### Table of crystals of three elements with their computed band gaps

What you see in the table are the band gaps of 8 crystals of three elements, calculated with revTPSS using VASP. The crystal structures were relaxed beforehand with rev-vdW-DF2, and these calculations start from those structures. We didn't compute the mean atomic mass. It is set by the formula of each crystal.

```
crystal,structure,band gap (eV),mean atomic mass (u)
NbWTe4,P-6m2,0.00,131.19
WMo3Te8,Imm2,0.74,124.37
MgSn2Se3,P4/nmm,0.16,83.11
CaGeCl4,P4/nmm,3.21,42.42
GeSn3O4,Cm,0.45,61.59
MoTeSe,Pm,0.74,100.84
CrPC,R-3m,0.00,31.66
WMoO6,Pm,1.42,46.97
```

Knowing the mean atomic mass of a crystal here doesn't let you guess its band gap. There is no clear pattern between them.